For 9 crystals of space group R3m we calculated the elastic constant C12 and Debye temperature with PBE in VASP 6.6.1, and the table collects those values.

| crystal | C12 (GPa) | elastic Debye temperature (K) |
|---|---|---|
| Ti2Si3C5 | 103.4 | 729.9 |
| ScInN2 | 101.6 | 406.9 |
| Al4SbAs2P | 38.4 | 374.1 |
| GaAlAs2 | 37.7 | 350.8 |
| MgCd4Se5 | 35.0 | 190.6 |
| Zn2TeSe | 32.1 | 238.2 |
| GeS | 28.5 | 300.8 |
| GeSe | 24.0 | 245.1 |
| GeTe | 17.7 | 217.4 |

Among these crystals, Ti2Si3C5 has the highest Debye temperature, 729.9 K, while MgCd4Se5 has the lowest, 190.6 K. A crystal with a higher Debye temperature here usually also has a higher elastic constant C12, though it isn't a strict rule. If you compare GeSe with MgCd4Se5, it goes against the trend. GeSe has the higher Debye temperature (245.1 K against 190.6 K), and still its elastic constant C12 (24.0 GPa) is lower than that of MgCd4Se5 (35.0 GPa). In the series GeS 300.8 K, GeSe 245.1 K, GeTe 217.4 K, one element is swapped for the next one down its group, and the Debye temperature decreases at each step. The 3 crystals that contain selenium have a mean Debye temperature of 224.6 K, and the rest have one of 396.6 K.